### Point defects in crystals that contain gallium: calculated distance to the site's neighbours and change in volume per atom

For 7 point defects in crystals that contain gallium, the distance to the site's neighbours and change in volume per atom listed in the table are results of calculations carried out with VASP at the PBEsol level.

| crystal | crystal structure | defect | mean distance to neighbours (Å) | change in volume (%) |
|---|---|---|---|---|
| Ta2GaC | P6_3/mmc | N-doped, cell of 32 atoms | 2.16 | -0.21 |
| Ga3Sb2As | Imm2 | Ge-doped, cell of 30 atoms | 2.63 | 0.78 |
| AlGaIn2Sb4 | Pmm2 | Si-doped, cell of 32 atoms | 2.64 | 0.81 |
| GaSb | wurtzite | 5.56% Ge | 2.70 | 0.93 |
| GaIn3P4 | Amm2 | Pb-doped, −0.75% biaxial strain in the (001) plane, cell of 32 atoms | 2.69 | 1.83 |
| YGa3N4 | P3m1 | 25% Ge | 2.90 | 11.80 |
| Sc5GaN6 | P4/mmm | 16.7% Si | 2.84 | 17.22 |

Taken together, the entries show the distance to the site's neighbours growing with the change in volume per atom in most cases, so that a larger change in volume per atom mostly goes with a larger distance to the site's neighbours. One pair that goes against it is Pb-doped GaIn3P4 and GaSb with 5.56% Ge. Although Pb-doped GaIn3P4 has the larger change in volume per atom, 1.83 % compared with 0.93 %, its distance to the site's neighbours of 2.69 Å is smaller than the 2.70 Å of GaSb with 5.56% Ge. Of the crystals in the table, YGa3N4 with 25% Ge has the largest distance to the site's neighbours, at 2.90 Å, while N-doped Ta2GaC has the smallest, at 2.16 Å.